Band gap, density and lattice parameter a of crystals of space group I-42d

For 7 crystals of space group I-42d, the band gap, density and lattice parameter a were calculated with PW91 in VASP, and the results are collected below.

\begin{tabular}{lrrr}
\hline
crystal & band gap (eV) & density (g/cm³) & a (Å) \\
\hline
LiBO2 & 7.34 & 2.818 & 4.2126 \\
SiS2 & 3.28 & 2.215 & 5.6315 \\
AgGaS2 & 0.92 & 4.544 & 5.7699 \\
GaAgSe2 & 0.21 & 5.416 & 6.0440 \\
InAgSe2 & 0.00 & 5.463 & 6.1921 \\
GaAgTe2 & 0.17 & 5.685 & 6.4029 \\
SiTe2 & 1.03 & 4.446 & 6.4970 \\
\hline
\end{tabular}

On the whole, the density is lower where the band gap is larger, although the rule is not strict. LiBO2 and SiS2 provide a counterexample. The band gap of LiBO2 is larger (7.34 eV against 3.28 eV), but the density of LiBO2 is higher (2.818 g/cm³ against 2.215 g/cm³).

With PW91, band gaps generally come out smaller than measured, so these values should be read with that in mind.